# Calculated energy above the bulk and mean nearest-neighbour distance for single layers

The table lists the energy above the bulk and mean nearest-neighbour distance of 8 single layers, calculated with PBE+D3 in GPAW 26.7.0.

| crystal | energy above the bulk (J/m²) | mean nearest-neighbour distance (Å) |
|---|---|---|
| GaS | 0.26 | 2.3631 |
| Ga2SeS | 0.27 | 2.4253 |
| GeSeS | 0.31 | 2.4885 |
| AlGaTe2 | 0.25 | 2.5909 |
| InSe | 0.28 | 2.6636 |
| SnSe2 | 0.31 | 2.7344 |
| Sb2TeSe2 | 0.35 | 2.8836 |
| CdIBr | 0.20 | 2.8909 |

Comparing the mean nearest-neighbour distance with the energy above the bulk does not reveal any clear pattern here. CdIBr has the largest mean nearest-neighbour distance in the table, 2.8909 Å, and GaS the smallest, 2.3631 Å.